# Results for crystals of space group Cm: lattice parameter c and volume per atom

Listed here are lattice parameter c and volume per atom for 7 crystals of space group Cm. They were obtained from calculations with Quantum ESPRESSO 7.5 at the vdW-DF3-opt1 level.

```
crystal,c (Å),volume per atom (Å³)
B2AsP,5.684,12.67
TaNb2Al7Co2,4.902,14.79
TaNb2Al7Ni2,4.944,14.95
TaNb2Al7Cu2,5.047,15.26
ZnHgSe2,7.213,25.35
CaMg3Se4,7.557,28.03
BiSbTeSe2,7.245,29.25
```

Of the crystals listed, BiSbTeSe2 has the largest volume per atom, at 29.25 Å³, and B2AsP the smallest, at 12.67 Å³. In general, the lattice parameter c is larger where the volume per atom is larger. The relation is a tendency, not a rule. TaNb2Al7Ni2 and B2AsP do not follow this tendency. TaNb2Al7Ni2 has the larger volume per atom (14.95 Å³ against 12.67 Å³), but its lattice parameter c (4.944 Å) is smaller than that of B2AsP (5.684 Å). Splitting the table by whether the crystals contain selenium gives mean volumes per atom of 27.54 Å³ for those 3 crystals and 14.42 Å³ for the others.